Below are the surface energy and mean nearest-neighbour distance of 8 films that contain gallium. All values were calculated with PET-OMAD-S in UPET 0.3.1.

| crystal | crystal structure | film | surface energy (J/m²) | mean nearest-neighbour distance (Å) |
|---|---|---|---|---|
| NaGa4(100) | I4/mmm | 4.2 Å | 0.58 | 2.651 |
| AlGaInSb3(100) | Imm2 | 4.4 Å | 0.45 | 2.650 |
| Li2GaPTe(110) | P4/mmm | 7.7 Å | 0.36 | 2.519 |
| GaInAs2(11-20) | R3m | 8.4 Å | 0.53 | 2.509 |
| Ga3Bi2P(100) | Imm2 | 8.5 Å | 0.41 | 2.477 |
| Ga3SbAs2(100) | C2 | 12.4 Å | 0.55 | 2.476 |
| AgGaS2(110) | I-42d | 8.2 Å | 0.40 | 2.292 |
| GaIn2N3(100) | Cmc2_1 | 5.2 Å | 1.59 | 1.998 |

- GaIn2N3(100) has the highest surface energy in the table, 1.59 J/m², and Li2GaPTe(110) has the lowest, 0.36 J/m².
- No clear connection between the surface energy and the mean nearest-neighbour distance can be seen in this table.
- The 3 crystals that contain indium have a mean surface energy of 0.86 J/m², while the others have one of 0.46 J/m².